The volume per atom and density of 9 crystals that contain oxygen were computed at the PET-OMAD-S level with UPET 0.3.1. The table below gives the results. The mean atomic mass in the table was not a calculated result but followed from the formula.

```
crystal	structure	volume per atom (Å³)	density (g/cm³)	mean atomic mass (u)
Al2SiO5	P-1	9.25	3.6	20
GeSnO4	P2/c	10.52	6.7	43
TiWO4	Pmn2_1	10.71	7.6	49
ScGaSi2O7	C2	10.88	3.9	26
PbTiO3	R3m	12.32	8.2	61
HfTiO4	C2/m	12.54	6.4	48
SrCd3O4	Pm-3m	13.87	7.3	61
ReSeO6	P6/mmm	14.17	5.3	45
Na2O	rutile	16.60	2.1	21
```

Where the mean atomic mass was higher, the density was usually higher too. HfTiO4 (mean atomic mass 48 u, density 6.4 g/cm³) and GeSnO4 (mean atomic mass 43 u, density 6.7 g/cm³) did not fit: the crystal with the higher mean atomic mass had the lower density. Density is mean atomic mass divided by volume per atom. For HfTiO4 the heavier atoms were outweighed by a larger volume per atom, 12.54 Å³ compared with 10.52 Å³ for GeSnO4, so HfTiO4 was the less dense of the two. The mean density was 7.4 g/cm³ for the 3 crystals that contain titanium and 4.8 g/cm³ for all other entries. Across the table, the density ranged from 2.1 g/cm³ for Na2O to 8.2 g/cm³ for PbTiO3.